We take 7 crystals that contain sulfur and compare their effective hole mass and density, calculated with r2SCAN using VASP.

<table>
<tr><th>crystal</th><th>structure</th><th>hole mass (mₑ)</th><th>density (g/cm³)</th></tr>
<tr><td>CeSO</td><td>half-Heusler</td><td>1.241</td><td>5.57</td></tr>
<tr><td>Li4Nb4SO7</td><td>Cm</td><td>0.726</td><td>5.44</td></tr>
<tr><td>ZnCu2GeS4</td><td>Ama2</td><td>0.411</td><td>4.33</td></tr>
<tr><td>CaAg2SiS4</td><td>I222</td><td>0.398</td><td>4.03</td></tr>
<tr><td>SrS2</td><td>I4/mmm</td><td>0.891</td><td>3.14</td></tr>
<tr><td>SrMgS2</td><td>P4/mmm</td><td>0.491</td><td>3.14</td></tr>
<tr><td>Mg4ZnSe2S3</td><td>Imm2</td><td>0.881</td><td>2.97</td></tr>
</table>

CeSO has the highest density in the table, 5.57 g/cm³, while Mg4ZnSe2S3 has the lowest, 2.97 g/cm³. In this table, density and effective hole mass show no clear relation.